Computed mean nearest-neighbour distance, formation energy and density for a set of crystals that contain aluminium

The table below lists the mean nearest-neighbour distance, formation energy and density of 11 crystals that contain aluminium, calculated with PET-MAD-S 1.6 in UPET 0.3.1. The mean atomic mass requires no calculation of the kind reported here, since it is fixed by the chemical formula.

\begin{tabular}{lrrrrr}
\hline
crystal & structure & mean nearest-neighbour distance (Å) & formation energy (eV/atom) & density (g/cm³) & mean atomic mass (u) \\
\hline
Na2AlTlCl6 & P4/mmm & 2.65 & -1.396 & 2.71 & 49.0 \\
Al5InN6 & P3m1 & 1.91 & -1.326 & 4.11 & 27.8 \\
AlCuSeS & Pmm2 & 2.31 & -0.859 & 4.21 & 50.4 \\
Al3GaIn4N8 & Cm & 1.97 & -0.678 & 5.78 & 45.1 \\
Al5Sb2AsN2 & C2 & 2.13 & -0.525 & 4.33 & 48.1 \\
Li2AlPd & F-43m & 2.63 & -0.522 & 4.35 & 36.8 \\
Al2InP2N & P3m1 & 2.25 & -0.386 & 3.64 & 40.8 \\
AlGaIn4Sb2As4 & P3m1 & 2.58 & -0.347 & 5.31 & 91.6 \\
AlPtMo6 & P-4m2 & 2.53 & -0.205 & 10.79 & 99.7 \\
TiAlRuW & F-43m & 2.68 & -0.159 & 10.06 & 89.9 \\
AlGa3Sb2N2 & Cmm2 & 2.13 & -0.091 & 5.72 & 63.5 \\
\hline
\end{tabular}

In the majority of cases, the crystals of higher formation energy are also those of higher density. One departure from the trend concerns Al2InP2N and Al3GaIn4N8. With −0.386 eV/atom against −0.678 eV/atom, Al2InP2N has the higher formation energy, but its density (3.64 g/cm³) is lower than that of Al3GaIn4N8 (5.78 g/cm³).